Below are 9 films that contain sulfur with their band gap and surface energy, each calculated with PBE using VASP 6.6.1.

```
crystal       crystal structure    film  band gap (eV)  surface energy (J/m²)
Ni3S2(0001)                 R32   4.8 Å           0.00                   1.21
LaSO(110)                  Cmce   8.1 Å           1.95                   0.81
SrS(110)              rock salt   8.6 Å           2.22                   0.79
ZnS(10-10)               P6_3mc   7.8 Å           0.95                   0.72
GaInS3(010)                  Cm   5.8 Å           1.91                   0.36
SnS2(001)                 Fd-3m  10.6 Å           0.89                   0.29
Zn3HgS4(010)                 Cm   7.9 Å           1.92                   0.25
GeSnS2(010)                  Cm   4.0 Å           1.28                   0.08
TeS3(111)                 Im-3m   4.8 Å           0.00                   0.00
```

We see no clear trend linking the surface energy to the band gap in this set.